Density, elastic constant C12 and formation energy of crystals that contain nickel

The table below lists density, elastic constant C12 and formation energy for 18 crystals that contain nickel, calculated with MACE-MPA-0 in MACE.

| crystal | density (g/cm³) | C12 (GPa) | formation energy (eV/atom) |
|---|---|---|---|
| Mg3Ni3P4 (P-43m) | 3.73 | 76.8 | −0.411 |
| MgNi4S6 (R-3) | 4.54 | 80.3 | −0.424 |
| NiPdRh4S8 (F-43m) | 5.79 | 81.1 | −0.441 |
| In2Ni3Ag (P6/mmm) | 8.20 | 83.1 | 0.034 |
| ZrNiGe (half-Heusler) | 7.21 | 110.9 | −0.744 |
| Cr3Fe3Ni2N2 (P-4m2) | 7.36 | 111.3 | −0.142 |
| TiAlNi4 (F-43m) | 6.95 | 129.1 | −0.412 |
| NiPdRuSi6 (P3m1) | 5.33 | 131.6 | −0.289 |
| NiIr2Mo2Si4 (P3m1) | 8.81 | 133.7 | −0.182 |
| GaNi3 (Cu3Au type) | 8.89 | 140.5 | −0.291 |
| Ni3Au (Cu3Au type) | 12.22 | 142.8 | 0.101 |
| NiIrRuSi6 (P3m1) | 6.48 | 146.4 | −0.391 |
| GaNi (CsCl type) | 8.58 | 147.4 | −0.368 |
| HfNiSi2 (P4/mmm) | 8.65 | 154.9 | −0.440 |
| MnFe2Co2Ni (P4/mmm) | 8.04 | 165.2 | 0.016 |
| CoNi2Ru (P3m1) | 9.78 | 166.0 | 0.113 |
| Ni4Re (I4/m) | 11.96 | 178.6 | −0.035 |
| Fe2CoNi2 (I4/mmm) | 8.29 | 190.8 | 0.009 |

- In most pairs of crystals, the one with the higher elastic constant C12 also has the higher density.
- For Fe2CoNi2 and Ni3Au the order is different: Fe2CoNi2 has the higher elastic constant C12 (190.8 GPa versus 142.8 GPa), while its density (8.29 g/cm³) is lower than that of Ni3Au (12.22 g/cm³).
- Comparing NiIrRuSi6 with In2Ni3Ag gives one more exception. The density of NiIrRuSi6 is lower than that of In2Ni3Ag (6.48 g/cm³ and 8.20 g/cm³), even though NiIrRuSi6 has the higher elastic constant C12 (146.4 GPa and 83.1 GPa).